The numbers below are calculated, not measured: volume per atom, longitudinal speed of sound, Young's modulus and minimum optical phonon frequency for 13 crystals that contain indium, obtained with MACE-MPA-0 in MACE.

| crystal | structure | volume per atom (Å³) | longitudinal speed of sound (km/s) | Young's modulus (GPa) | min. optical phonon at Γ (cm⁻¹) |
|---|---|---|---|---|---|
| AlInAu6 | P4/mmm | 18.077 | 2.8 | 19.1 | 34.1 |
| GaIn2Te3 | C2/m | 29.369 | 3.1 | 44.4 | 35.6 |
| In4B2Sb3As3 | C2 | 26.020 | 3.7 | 50.8 | 42.3 |
| Ga3In5Ni4 | P-43m | 18.631 | 3.9 | 75.8 | 65.5 |
| Al3In | Cu3Au type | 18.839 | 4.1 | 40.9 | 100.2 |
| InNi2Cu | P4/mmm | 13.412 | 4.9 | 157.0 | 110.2 |
| AlIn3Cu4O8 | P2/m | 13.285 | 5.5 | 111.1 | 39.4 |
| AlInS3 | R32 | 20.037 | 5.6 | 79.9 | 79.9 |
| Zn2GaIn3O8 | R-3m | 12.618 | 5.9 | 155.0 | 75.8 |
| AlGa3In4N8 | P-4 | 13.539 | 5.9 | 163.7 | 95.3 |
| AlIn3O6 | R3 | 11.900 | 6.4 | 196.6 | 127.7 |
| ScAl3In2N6 | P3m1 | 13.018 | 7.2 | 164.2 | 46.4 |
| Sc2Al2InN5 | R-3m | 10.648 | 8.4 | 282.8 | 97.1 |

- As a rough rule, crystals with a higher longitudinal speed of sound here also tend to have a higher Young's modulus, though not in every case.
- Al3In and In4B2Sb3As3 go against the trend. The longitudinal speed of sound is higher for Al3In (4.1 km/s versus 3.7 km/s), but the Young's modulus of Al3In (40.9 GPa) is lower than that of In4B2Sb3As3 (50.8 GPa).
- In this set, Sc2Al2InN5 has the highest longitudinal speed of sound, 8.4 km/s, and AlInAu6 the lowest, 2.8 km/s.
- Among the 3 crystals that contain nitrogen, the mean longitudinal speed of sound is 7.2 km/s. The remaining crystals give 4.6 km/s.